For 18 point defects in crystals that contain tantalum, the density of states near the Fermi level and distance to the site's neighbours were calculated with PBE using VASP. The results are tabulated below.

| crystal | crystal structure | defect | DOS within 0.4 eV of the Fermi level (states/eV per atom) | mean distance to neighbours (Å) |
|---|---|---|---|---|
| TaNb3Al12 | Pmmm | 4.17% Ge | 0.19 | 2.847 |
| Ta2Ag2Te3S3 | Amm2 | Pb-doped, cell of 30 atoms | 0.24 | 2.823 |
| TaNbN2 | P-6m2 | B-doped, cell of 36 atoms | 0.26 | 2.217 |
| Ta3NbSi4C8 | P3m1 | 25% Sb | 0.27 | 2.476 |
| TiTa2C3 | C2/m | Ge-doped, −0.75% biaxial strain in the (11-20) plane, cell of 24 atoms | 0.31 | 2.428 |
| TaSiC2 | P3m1 | 16.7% Al | 0.32 | 1.999 |
| TiTaAl6 | Cmmm | V-doped, cell of 32 atoms | 0.34 | 2.796 |
| Ta3Ga2 | P4/mbm | 12.5% Si | 0.34 | 2.640 |
| TaNbC2 | P4/mmm | Zr-doped, cell of 32 atoms | 0.35 | 2.285 |
| TaW2MoP4 | Pmm2 | 25% Nb | 0.42 | 2.513 |
| Ta5Ge3 | I4/mcm | 16.7% As | 0.45 | 2.814 |
| Ta4VC5 | R-3m | 20% P | 0.54 | 2.633 |
| Ta3Al5 | Pmmm | 20% Sn | 0.58 | 2.961 |
| Ta2Si | I4/mcm | Ge-doped, cell of 24 atoms | 0.60 | 2.656 |
| Ta3WSi2 | C2 | 12.5% As | 0.64 | 2.651 |
| TaW5N6 | P3m1 | 16.7% O | 0.69 | 2.150 |
| TaAl2Ni | I-4m2 | Co-doped, cell of 36 atoms | 0.75 | 2.750 |
| TaCo6W | P-6m2 | 16.7% Ni | 0.83 | 2.553 |

The largest distance to the site's neighbours in the table belonged to Ta3Al5 with 20% Sn (2.961 Å), the smallest to TaSiC2 with 16.7% Al (1.999 Å). The density of states near the Fermi level and the distance to the site's neighbours showed no evident connection across these crystals. The 4 crystals that contain aluminium had a mean distance to the site's neighbours of 2.838 Å. The others had a mean of 2.488 Å.